The following table holds longitudinal speed of sound, shear modulus and maximum zone-centre phonon frequency without LO shift of 9 crystals of space group C2/m, as computed with MACE-MPA-0 in MACE.

| crystal | longitudinal speed of sound (km/s) | shear modulus (GPa) | max. phonon at Γ, no LO shift (cm⁻¹) |
|---|---|---|---|
| Ge7TeSe6 | 4.3 | 32 | 179 |
| Sr2HfTaO6 | 5.4 | 48 | 688 |
| Ta4Cr2N3 | 4.8 | 80 | 489 |
| Co3Pt2 | 5.1 | 102 | 210 |
| TiSiSn2O8 | 7.9 | 110 | 777 |
| VW2Si6 | 7.7 | 170 | 392 |
| ZrTi2MoC4 | 9.1 | 179 | 682 |
| HfTa2Mo2C5 | 7.0 | 189 | 642 |
| Hf2Ti3NbC6 | 7.9 | 190 | 690 |

The maximum zone-centre phonon frequency without LO shift is highest for TiSiSn2O8 (777 cm⁻¹) and lowest for Ge7TeSe6 (179 cm⁻¹). The table shows the longitudinal speed of sound mostly following the maximum zone-centre phonon frequency without LO shift: higher maximum zone-centre phonon frequency without LO shift, higher longitudinal speed of sound. Not every pair follows the pattern. For Sr2HfTaO6 and VW2Si6, the maximum zone-centre phonon frequencies without LO shift are 688 cm⁻¹ and 392 cm⁻¹, so Sr2HfTaO6 has the higher maximum zone-centre phonon frequency without LO shift, yet the longitudinal speeds of sound are 5.4 km/s and 7.7 km/s, and the longitudinal speed of sound of Sr2HfTaO6 is the lower one.